**Defect formation energy, maximum shift of a host atom and density of states near the Fermi level of point defects in crystals that contain nitrogen**

This memo covers 12 point defects in crystals that contain nitrogen. Their defect formation energy, maximum shift of a host atom and density of states near the Fermi level come from PBEsol calculations run in VASP 6.6.1 and are given in the table that follows.

| crystal | crystal structure | defect | defect formation energy (eV) | max. shift of a host atom (Å) | DOS within 0.4 eV of the Fermi level (states/eV per atom) |
|---|---|---|---|---|---|
| Ti5CN4 | R-3m | N-on-C antisite, cell of 40 atoms | −2.050 | 0.018 | 0.383 |
| TaNbN | P31m | N interstitial, cell of 28 atoms | −1.565 | 0.122 | 0.435 |
| TaWMoN3 | P3m1 | Mo vacancy, cell of 23 atoms | −0.624 | 0.093 | 0.277 |
| Hf2Nb2PC2N | I4/mmm | P vacancy, cell of 31 atoms | −0.427 | 0.104 | 0.382 |
| ZrHfCN | R-3m | Hf-on-Zr antisite, cell of 32 atoms | −0.143 | 0.028 | 0.233 |
| ZrHfTiN3 | P2/m | Zr-on-Ti antisite (site 2 of 2), cell of 24 atoms | −0.030 | 0.052 | 0.331 |
| WMoN2 | Imm2 | W-on-Mo antisite (site 2 of 2), cell of 24 atoms | 0.486 | 0.024 | 0.520 |
| Zr2HfNb3N6 | Amm2 | H interstitial, cell of 25 atoms | 0.493 | 0.020 | 0.288 |
| Mo2AlN | P6_3/mmc | N vacancy, cell of 31 atoms | 0.569 | 0.120 | 0.683 |
| In3SbPN | P3m1 | P vacancy, cell of 23 atoms | 1.348 | 0.438 | 0.284 |
| TiMo3N4 | P6_3/mmc | Mo-on-Ti antisite, cell of 32 atoms | 2.174 | 0.023 | 0.453 |
| HfTiN2 | P4/mmm | Hf vacancy, cell of 31 atoms | 3.755 | 0.103 | 0.370 |

In this table, density of states near the Fermi level and defect formation energy show no clear relation to each other. For the 3 crystals that contain carbon, the mean defect formation energy comes to −0.873 eV. For all others it comes to 0.734 eV. The highest defect formation energy in the table belongs to the Hf vacancy in HfTiN2, and the lowest defect formation energy belongs to the N-on-C antisite in Ti5CN4.